**A table of crystals that contain silicon and their extinction coefficient at 589 nm, refractive index at 193 nm and reflectance at 589 nm**

We calculated the extinction coefficient at 589 nm, refractive index at 193 nm and reflectance at 589 nm of 7 crystals that contain silicon. The method was LDA, and the program was GPAW. The results fill the table below.

<table>
<tr><th>crystal</th><th>extinction coefficient at 589 nm</th><th>refractive index at 193 nm</th><th>reflectance at 589 nm (%)</th></tr>
<tr><td>FeSi2 (P4/mmm)</td><td>1.956</td><td>2.41</td><td>44.31</td></tr>
<tr><td>FeRuSi4 (P4/mmm)</td><td>1.775</td><td>2.41</td><td>42.36</td></tr>
<tr><td>RuSi2 (P4/mmm)</td><td>1.339</td><td>2.29</td><td>37.40</td></tr>
<tr><td>SiSe2 (CdI2 type)</td><td>0.615</td><td>1.93</td><td>34.04</td></tr>
<tr><td>Sr2SiGeO6 (P4/mmm)</td><td>0.019</td><td>2.45</td><td>13.93</td></tr>
<tr><td>SrSiO3 (cubic perovskite)</td><td>0.000</td><td>2.35</td><td>11.47</td></tr>
<tr><td>SiC (P3m1)</td><td>0.000</td><td>3.95</td><td>22.43</td></tr>
</table>

In most cases, the crystal with the higher extinction coefficient at 589 nm also has the higher reflectance at 589 nm. The tendency does not hold for Sr2SiGeO6 and SiC. With 0.019 against 0.000, Sr2SiGeO6 has the higher extinction coefficient at 589 nm, but with 13.93 % against 22.43 %, its reflectance at 589 nm is lower.